### Bulk modulus and minimum optical phonon frequency for a set of crystals of space group C2/m that contain nitrogen

For 8 crystals of space group C2/m that contain nitrogen, the bulk modulus and minimum optical phonon frequency below were calculated with MACE-MPA-0 in MACE.

| crystal | bulk modulus (GPa) | min. optical phonon at Γ (cm⁻¹) |
|---|---|---|
| TaW5N6 | 478.69 | 92.58 |
| Ta2Nb2CN3 | 323.13 | 128.28 |
| Zr3Hf2N5 | 260.46 | 91.66 |
| Hf4VCr2N7 | 220.94 | 100.11 |
| Sc6InN7 | 186.38 | 143.13 |
| YSc5N6 | 180.97 | 164.17 |
| Sc5In2N7 | 179.43 | 102.13 |
| Y4AlN5 | 163.42 | −165.11 |

No clear link between minimum optical phonon frequency and bulk modulus appears in these data. Those that contain scandium, 3 in all, average 182.26 GPa in bulk modulus. The remaining crystals average 289.33 GPa. TaW5N6 has the highest bulk modulus in the table, 478.69 GPa. Y4AlN5 has the lowest bulk modulus, 163.42 GPa. Compare TaW5N6 (minimum optical phonon frequency 92.58 cm⁻¹, bulk modulus 478.69 GPa) with Zr3Hf2N5 (minimum optical phonon frequency 91.66 cm⁻¹, bulk modulus 260.46 GPa): close in minimum optical phonon frequency, clearly apart in bulk modulus. In the table, a negative frequency stands for an imaginary one. An imaginary frequency means that the structure is not stable in this form.